We calculated the effective electron mass and bulk modulus of 8 crystals that contain nickel with PBE. The runs were done in VASP. The table shows the results.

| crystal | structure | electron mass (mₑ) | bulk modulus (GPa) |
|---|---|---|---|
| Cs2NiF6 | Fm-3m | 5.10 | 16 |
| Na2NiO2 | I4/mmm | 2.57 | 31 |
| NiF2 | rutile | 2.17 | 111 |
| NiF2 | P4_2/mnm | 2.17 | 111 |
| Ti4NiPt3Si4 | P-43m | 1.38 | 163 |
| NiO | R-3m | 0.94 | 195 |
| TiNiSi | half-Heusler | 0.89 | 156 |
| Ti4Ni3PtSi4 | P-43m | 0.86 | 158 |

Crystals with a higher bulk modulus mostly have a smaller effective electron mass. The tendency does not hold for Ti4NiPt3Si4 and TiNiSi. The bulk modulus of Ti4NiPt3Si4 is higher (163 GPa, against 156 GPa for TiNiSi). Its effective electron mass is larger (1.38 mₑ, against 0.89 mₑ). Among the crystals, 3 contain titanium. On average, their bulk modulus is 159 GPa. The remaining crystals average 93 GPa. The bulk modulus is highest for NiO (195 GPa) and lowest for Cs2NiF6 (16 GPa).